### Crystals of space group I4_1/amd: band gap and mean nearest-neighbour distance

I calculated the band gap and mean nearest-neighbour distance for 9 crystals of space group I4_1/amd with PBE, using the unnamed plane-wave code, and put the results in the table below. The mean atomic mass column comes straight from the formula, not from the calculations. As a rule, measured band gaps are larger than those calculated with PBE.

```
crystal     band gap (eV)  mean atomic mass (u)  mean nearest-neighbour distance (Å)
BaSrAg4As4            0.0                  95.6                               2.8381
Tl2Ru                 0.0                 169.9                               2.6930
NaGdO2                3.1                  53.1                               2.3422
NdCuO2                0.0                  59.9                               2.2901
ZrO2                  3.9                  41.1                               2.0829
HfO2                  4.4                  70.2                               2.0741
TaO2                  0.0                  71.0                               2.0205
TiO2                  2.1                  26.6                               1.9458
VO2                   0.0                  27.6                               1.9226
```

Crystals with a larger mean nearest-neighbour distance mostly have a higher mean atomic mass as well, though not in every case. A case that breaks the pattern is NaGdO2. Its mean nearest-neighbour distance is larger than that of TaO2 (2.3422 Å vs. 2.0205 Å), and still its mean atomic mass is lower, 53.1 u against 71.0 u for TaO2.